PBEsol calculations with VASP were performed for 6 crystals of space group P-6m2, and the resulting volume per atom, net spin moment per atom and degree of spin polarisation near the Fermi level are given in the table. No conclusion on whether each of these crystals can be made is drawn from these calculations. Some of them exist only as models.

```
crystal     volume per atom (Å³)  net moment per atom (μB)  degree of spin polarisation (%)
Mn3Fe3GeSn                 12.31                     1.315                            24.34
CoRu7                      12.98                     0.123                             1.80
In2CuGeO6                  11.70                     0.106                            12.63
LiVNCl                     11.71                     0.090                            28.37
AlNi3                      11.20                     0.079                            26.59
Ta2Nb2CrN5                 10.17                     0.031                            26.38
```

The upper end of the volume per atom range is occupied by CoRu7 (12.98 Å³) and the lower end by Ta2Nb2CrN5 (10.17 Å³). Crystals with a larger net spin moment per atom tend to show a larger volume per atom as well. One counterexample is found in Mn3Fe3GeSn, whose net spin moment per atom is larger than that of CoRu7 (1.315 μB against 0.123 μB) while its volume per atom is smaller (12.31 Å³ against 12.98 Å³).